# Calculated maximum gap near the Fermi level and distance to the site's neighbours for point defects in crystals that contain selenium

The table below lists the maximum gap near the Fermi level and distance to the site's neighbours of 8 point defects in crystals that contain selenium, all calculated with r2SCAN in the unnamed code.

\begin{tabular}{lrrrr}
\hline
crystal & crystal structure & defect & max. gap near the Fermi level (eV) & mean distance to neighbours (Å) \\
\hline
RbCa2AsSe & I-4m2 & Cl-doped, cell of 25 atoms & 0.570 & 2.7248 \\
BeCdHgSe3 & P3m1 & Al-doped, cell of 24 atoms & 0.375 & 2.5037 \\
MgZn2Te2Se & Cm & 16.7\% Cl & 1.508 & 2.8243 \\
BiSbTeSe2 & – & P-doped, sheet, cell of 35 atoms & 1.030 & 3.0839 \\
InCuSe2 & I-42d & Mg-doped, cell of 32 atoms & 0.232 & 2.5696 \\
NaCrSe2 & R-3m & I-doped, cell of 28 atoms & 0.974 & 2.8872 \\
MgSe & zinc blende & Ca-doped, cell of 54 atoms & 3.312 & 2.7756 \\
Ga4CdSb4Se & R3m & As-doped, cell of 40 atoms & 0.450 & 2.5298 \\
\hline
\end{tabular}

The largest distance to the site's neighbours belongs to P-doped BiSbTeSe2 (3.0839 Å), while Al-doped BeCdHgSe3 has the smallest (2.5037 Å). The maximum gap near the Fermi level and the distance to the site's neighbours are broadly linked, in that crystals with a larger maximum gap near the Fermi level mostly show a larger distance to the site's neighbours. One exception is Ca-doped MgSe. Its maximum gap near the Fermi level of 3.312 eV is larger than the 1.030 eV of P-doped BiSbTeSe2, but its distance to the site's neighbours, at 2.7756 Å, is smaller than that of P-doped BiSbTeSe2, at 3.0839 Å.